Defect formation energy, maximum shift of a host atom and outward shift of the neighbours for a set of point defects in crystals that contain magnesium

The table below lists the defect formation energy, maximum shift of a host atom and outward shift of the neighbours of 10 point defects in crystals that contain magnesium, all calculated with r2SCAN in VASP.

```
crystal    crystal structure                                      defect  defect formation energy (eV)  max. shift of a host atom (Å)  mean outward shift of neighbours (Å)
MgZnCd4S6               P3m1   S vacancy (site 2 of 6), cell of 35 atoms                          2.85                           0.64                                  −0.5
Li3MgAl4               P-4m2                Mg vacancy, cell of 31 atoms                         −0.43                           0.52                                  −0.2
MgTiAl2O6              P-3m1  O vacancy (next to 1 Al), cell of 39 atoms                          5.83                           0.12                                  −0.1
Mg2Si           antifluorite                Si vacancy, cell of 23 atoms                          1.82                           0.03                                   0.0
MgZnO2                  R-3m  O vacancy (next to 6 Mg), cell of 31 atoms                          7.44                           0.02                                   0.0
Mg3Zn5S8                  Pm  Mg vacancy (site 3 of 3), cell of 31 atoms                          6.03                           0.19                                   0.1
MgSb2O6             P4_2/mnm         Sb-on-Mg antisite, cell of 36 atoms                          7.73                           0.14                                   0.1
MgSe2O5                 Pbcn                Mg vacancy, cell of 31 atoms                          8.75                           1.15                                   0.2
MgIn2O4               spinel                In vacancy, cell of 27 atoms                          8.93                           0.25                                   0.2
MgZn3O4                 Amm2  Zn vacancy (site 2 of 2), cell of 31 atoms                          6.14                           0.22                                   0.2
```

There is a tendency, rather than a strict rule, for a higher defect formation energy to accompany a larger outward shift of the neighbours. The trend does not hold for the O vacancy in MgZnO2 and the Mg vacancy in Mg3Zn5S8. Although the defect formation energy of the O vacancy in MgZnO2 is higher (7.44 eV against 6.03 eV), its outward shift of the neighbours of 0.0 Å is smaller than the 0.1 Å of the Mg vacancy in Mg3Zn5S8. The 6 crystals that contain oxygen have a mean outward shift of the neighbours of 0.1 Å, the others a mean of −0.1 Å. Defect energies are for neutral defects, with atoms exchanged with the pure elements.